The table below lists the volume per atom, maximum zone-centre phonon frequency without LO shift and elastic constant C11 of 9 crystals of two elements. All values were calculated with revTPSS in VASP 6.6.1.

```
crystal             volume per atom (Å³)  max. phonon at Γ, no LO shift (cm⁻¹)  C11 (GPa)
BeNi (CsCl type)                     8.6                                517.38     275.36
HfN (rock salt)                     11.5                                514.49     642.31
ZrN (rock salt)                     12.0                                501.96     575.19
ScN (rock salt)                     11.5                                327.08     426.43
PtGe (zinc blende)                  21.5                                233.87     109.63
InAs (zinc blende)                  28.7                                204.66      74.89
YAs (rock salt)                     24.3                                186.12     195.75
YSb (rock salt)                     29.3                                167.52     158.98
PbS (rock salt)                     26.3                                 77.42     147.07
```

Of the crystals in the table, HfN had the highest elastic constant C11, at 642.31 GPa, and InAs the lowest, at 74.89 GPa. On the whole, the elastic constant C11 decreased as the volume per atom increased, so that crystals with a larger volume per atom mostly had a lower elastic constant C11. A comparison of ZrN and BeNi gave a contrary result: ZrN had a larger volume per atom (12.0 Å³, against 8.6 Å³ for BeNi), but its elastic constant C11 was higher (575.19 GPa, against 275.36 GPa). Averaged over the 3 crystals that contain nitrogen, the elastic constant C11 was 547.98 GPa, compared with 160.28 GPa for the remaining crystals.